### Maximum atomic spin moment, distance to the site's neighbours and maximum gap near the Fermi level of point defects in crystals that contain tantalum

Calculated maximum atomic spin moment, distance to the site's neighbours and maximum gap near the Fermi level of 9 point defects in crystals that contain tantalum are given below. Method: r2SCAN+rVV10. Program: unnamed code.

```
crystal	crystal structure	defect	max. spin moment of an atom (μB)	mean distance to neighbours (Å)	max. gap near the Fermi level (eV)
Ta2O5	C2/c	Ge-doped, cell of 28 atoms	0.7	1.9008	2.9
LiTaO3	R3c	Co-doped, cell of 40 atoms	2.5	1.9272	1.2
Ta2NiO6	P4_2/mnm	Al-doped, cell of 36 atoms	1.6	1.9500	1.8
Y3TaO7	Cmcm	Mo-doped, cell of 44 atoms	0.6	1.9626	1.7
ScTaO4	P2/c	12.5% Ir	0.9	1.9705	2.1
TaNbO5	Pm	N-doped, cell of 28 atoms	0.6	1.9898	1.3
TaInO4	P2/c	Ge-doped, cell of 24 atoms	0.2	2.0821	2.5
YTaO4	C2/c	Ca-doped, cell of 24 atoms	0.1	2.4084	4.6
K3TaO8	I-42m	Sr-doped, cell of 24 atoms	0.1	2.5143	2.1
```

Crystals with a larger maximum atomic spin moment mostly have a smaller distance to the site's neighbours. Compare Al-doped Ta2NiO6 and Ge-doped Ta2O5: maximum atomic spin moment 1.6 μB against 0.7 μB, distance to the site's neighbours 1.9500 Å against 1.9008 Å. Here the larger maximum atomic spin moment comes with a distance to the site's neighbours that is larger.